## Computed values for crystals of space group R3m: band gaps

Calculations with G0W0@HSE06 in VASP 6.6.1 give the band gaps of the 15 crystals of space group R3m listed in the table below. The crystal structures had been relaxed beforehand with another method, r2SCAN. Unlike the other columns, the mean atomic mass is not calculated but follows from the formula alone.

```json
[
  {"crystal": "Si3Sn", "mean atomic mass (u)": 50.74, "band gap (eV)": 0.829},
  {"crystal": "AlGa2In2As5", "mean atomic mass (u)": 77.07, "band gap (eV)": 1.072},
  {"crystal": "Si3Ge", "mean atomic mass (u)": 39.22, "band gap (eV)": 1.277},
  {"crystal": "AlHgAsSe", "mean atomic mass (u)": 95.37, "band gap (eV)": 1.325},
  {"crystal": "AlGa2In2P5", "mean atomic mass (u)": 55.09, "band gap (eV)": 2.074},
  {"crystal": "AlCdAsSe", "mean atomic mass (u)": 73.32, "band gap (eV)": 2.354},
  {"crystal": "ZnAlAsSe", "mean atomic mass (u)": 61.56, "band gap (eV)": 2.901},
  {"crystal": "MgZnSe2", "mean atomic mass (u)": 61.91, "band gap (eV)": 3.373},
  {"crystal": "LiGaO2", "mean atomic mass (u)": 27.17, "band gap (eV)": 3.606},
  {"crystal": "MgZnO2", "mean atomic mass (u)": 30.42, "band gap (eV)": 4.027},
  {"crystal": "KNbO3", "mean atomic mass (u)": 36.00, "band gap (eV)": 4.138},
  {"crystal": "MgZnS2", "mean atomic mass (u)": 38.45, "band gap (eV)": 4.310},
  {"crystal": "LiAlO2", "mean atomic mass (u)": 16.48, "band gap (eV)": 5.176},
  {"crystal": "MgGa2O4", "mean atomic mass (u)": 32.54, "band gap (eV)": 5.383},
  {"crystal": "MgAl2O4", "mean atomic mass (u)": 20.32, "band gap (eV)": 7.914}
]
```

Of all the crystals in the table, MgAl2O4 has the largest band gap, 7.914 eV, and Si3Sn the smallest, 0.829 eV. As a broad tendency, the crystals with the larger band gap are those with the lower mean atomic mass, but the tendency admits exceptions. Exceptions exist, and AlCdAsSe and Si3Sn provide one. Although AlCdAsSe has the larger band gap of the two, 2.354 eV against 0.829 eV, its mean atomic mass of 73.32 u is higher than that of Si3Sn, 50.74 u. A word of caution is in order: the calculations do not establish that each of these crystals can be made, and some of them exist only on paper.